## Calculated electron affinity, ionisation energy and band gap of single layers

Each of the 8 single layers in this table comes with its electron affinity, ionisation energy and band gap, as calculated with PBEsol in PySCF. The crystal structures were relaxed beforehand with PBE+D3(BJ), a different method from the one used for these values.

```
crystal  electron affinity (eV)  ionisation energy (eV)  band gap (eV)
HfTiS4                      5.9                   6.236          0.351
HfSe2                       5.1                   5.585          0.480
BiSbTe3                     4.3                   5.143          0.811
MoTe2                       2.8                   4.030          1.192
WMoSe4                      3.7                   5.258          1.544
WSe2                        3.4                   5.071          1.638
As2S3                       3.9                   5.861          1.961
WS2                         3.6                   5.622          1.974
```

HfTiS4 has the highest ionisation energy in the table, at 6.236 eV, and MoTe2 the lowest, at 4.030 eV. A higher ionisation energy mostly comes with a larger electron affinity. Compare WS2 with BiSbTe3. WS2 has a higher ionisation energy, 5.622 eV against 5.143 eV, and still its electron affinity, at 3.6 eV, is smaller than that of BiSbTe3, at 4.3 eV. The same thing happens with As2S3 and HfSe2. With 5.861 eV, As2S3 has the higher ionisation energy of the two (HfSe2 has 5.585 eV), and still its electron affinity is smaller, at 3.9 eV against 5.1 eV for HfSe2. Among the 3 crystals that contain sulfur, the mean ionisation energy is 5.906 eV. The remaining crystals average 5.017 eV. Take HfSe2 and WS2. Their ionisation energies are almost equal, at 5.585 eV and 5.622 eV, while their electron affinities, at 5.1 eV and 3.6 eV, are clearly different.